The table below lists mean nearest-neighbour distance, density of states near the Fermi level and work function for 10 films that contain molybdenum, calculated with PBEsol in VASP.

```
crystal        crystal structure                     film  mean nearest-neighbour distance (Å)  DOS within 0.2 eV of the Fermi level (states/eV per atom)  work function (eV)
MoP2(010)                 Cmc2_1                   16.7 Å                                 2.26                                                        0.2                 4.8
Ti5MoN6(100)                C2/m                    4.5 Å                                 2.04                                                        0.7                 3.4
MoSiO4(100)                 Cmmm                    9.5 Å                                 1.82                                                        0.2                 5.9
NaMoSO(11-20)                R3m                    4.6 Å                                 2.15                                                        0.5                 2.9
WMo(010)                    Cmme                    4.4 Å                                 2.56                                                        1.0                 4.6
MoAs2(100)                  C2/m                   15.8 Å                                 2.54                                                        0.5                 4.5
RuMo(11-20)              WC type                    5.5 Å                                 2.57                                                        1.2                 4.4
Ta2NbMo3(010)                  –  14 Å, Nb at the surface                                 2.71                                                        0.8                 4.6
MoSiAs(001)                    –   8 Å, As at the surface                                 2.61                                                        0.7                 4.8
ReMo2(001)                  Fmmm                    6.6 Å                                 2.63                                                        1.2                 4.8
```

The mean nearest-neighbour distance of Ta2NbMo3(010) is the largest in the set (2.71 Å), and that of MoSiO4(100) is the smallest (1.82 Å). There is a positive tendency between density of states near the Fermi level and mean nearest-neighbour distance. Where the density of states near the Fermi level is higher, the mean nearest-neighbour distance is mostly larger too. The tendency breaks for RuMo(11-20) and Ta2NbMo3(010). Although the density of states near the Fermi level of RuMo(11-20) (1.2 states/eV per atom) is higher than that of Ta2NbMo3(010) (0.8 states/eV per atom), the mean nearest-neighbour distance of RuMo(11-20) (2.57 Å) is smaller than that of Ta2NbMo3(010) (2.71 Å). Another case of this kind concerns Ti5MoN6(100) and MoP2(010). Of the two, Ti5MoN6(100) has the higher density of states near the Fermi level, 0.7 states/eV per atom as opposed to 0.2 states/eV per atom, whereas its mean nearest-neighbour distance is smaller: 2.04 Å against 2.26 Å for MoP2(010).